Calculated net spin moment per atom and Fermi velocity of crystals of space group Pmmm that contain nickel

Below, 7 crystals of space group Pmmm that contain nickel are listed together with their net spin moment per atom and Fermi velocity, which were obtained from PBE calculations in VASP 6.6.1. The crystal structures had been relaxed with PBEsol before these calculations were made. It should be kept in mind that the mean atomic mass is given by the formula alone.

| crystal | mean atomic mass (u) | net moment per atom (μB) | mean Fermi velocity (×10⁵ m/s) |
|---|---|---|---|
| FeCoNi2 | 58.04 | 1.4 | 2.85 |
| FeCo2Ni | 58.10 | 1.6 | 2.58 |
| MnFeNiPt | 91.14 | 1.4 | 2.85 |
| FeCoNiPt | 92.14 | 1.4 | 3.70 |
| Ni3Pt | 92.79 | 0.6 | 2.34 |
| FeNiPdPt | 104.01 | 1.2 | 3.11 |
| CoNiPt2 | 126.95 | 0.8 | 3.19 |

Where the mean atomic mass is higher, the net spin moment per atom is mostly smaller. Against the trend, a higher mean atomic mass is found for FeCo2Ni than for FeCoNi2 (58.10 u and 58.04 u), whereas the net spin moment per atom of FeCo2Ni is larger: 1.6 μB, compared with 1.4 μB. The smallest net spin moment per atom was calculated for Ni3Pt and the largest for FeCo2Ni, with values of 0.6 μB and 1.6 μB respectively.